Calculated longitudinal speed of sound and volume per atom across crystals of space group R3

For 11 crystals of space group R3, we calculate the longitudinal speed of sound and volume per atom with PET-MAD-S 1.6, running the calculations in UPET, and collect the results in the table below.

<table>
<tr><th>crystal</th><th>longitudinal speed of sound (km/s)</th><th>volume per atom (Å³)</th></tr>
<tr><td>K6NbVSe8</td><td>2.73</td><td>31.9</td></tr>
<tr><td>Pd4Bi4Te3Se</td><td>3.40</td><td>24.9</td></tr>
<tr><td>Ag3SI</td><td>2.84</td><td>23.9</td></tr>
<tr><td>Ag3SBr</td><td>2.81</td><td>22.8</td></tr>
<tr><td>Ag3SCl</td><td>2.95</td><td>21.9</td></tr>
<tr><td>LuAlGa2S6</td><td>5.29</td><td>19.3</td></tr>
<tr><td>Ta3V3GaGe</td><td>4.74</td><td>15.3</td></tr>
<tr><td>Hf3Ge3N8</td><td>4.93</td><td>13.3</td></tr>
<tr><td>Na2VBiO6</td><td>4.91</td><td>12.7</td></tr>
<tr><td>NaLiVBiO6</td><td>4.31</td><td>11.8</td></tr>
<tr><td>Li2NbBiO6</td><td>6.11</td><td>11.0</td></tr>
</table>

The table shows an opposing tendency: a larger volume per atom usually goes with a lower longitudinal speed of sound. The trend does not hold for LuAlGa2S6 and NaLiVBiO6. The volume per atom of LuAlGa2S6 (19.3 Å³) exceeds that of NaLiVBiO6 (11.8 Å³), while the longitudinal speed of sound of LuAlGa2S6 (5.29 km/s) is higher than the 4.31 km/s of NaLiVBiO6.

Another exception involves Pd4Bi4Te3Se and Ag3SBr. The volume per atom of Pd4Bi4Te3Se is larger, at 24.9 Å³ compared with 22.8 Å³, but its longitudinal speed of sound is higher: 3.40 km/s versus 2.81 km/s. Moving one element down its group does not shift the longitudinal speed of sound in a single direction: Ag3SCl 2.95 km/s, Ag3SBr 2.81 km/s, Ag3SI 2.84 km/s.